Crystals of three elements: band gap, effective hole mass and effective electron mass

This section reports the band gap, effective hole mass and effective electron mass of 6 crystals of three elements. The values were computed at the WC level using PySCF. Structural relaxation preceded these calculations and was done with PBE.

| crystal | structure | band gap (eV) | hole mass (mₑ) | electron mass (mₑ) |
|---|---|---|---|---|
| CsSnBr3 | cubic perovskite | 0.568 | 0.1 | 0.12 |
| CsSbSe2 | P2/c | 1.301 | 1.7 | 0.57 |
| BaCd2P2 | P-3m1 | 0.518 | 0.1 | 0.06 |
| CsKBr2 | R-3m | 4.086 | 1.4 | 0.38 |
| Al2AsP | R3m | 1.333 | 0.3 | 0.33 |
| SiSnC2 | P6_3mc | 1.111 | 0.5 | 0.30 |

Crystals with a larger effective hole mass tend to have a larger effective electron mass as well. The tendency does not hold for SiSnC2 and Al2AsP: SiSnC2 has the larger effective hole mass, 0.5 mₑ against 0.3 mₑ, but a smaller effective electron mass, 0.30 mₑ against 0.33 mₑ. The 3 crystals that contain caesium have a mean effective hole mass of 1.1 mₑ. For the others, the mean is 0.3 mₑ.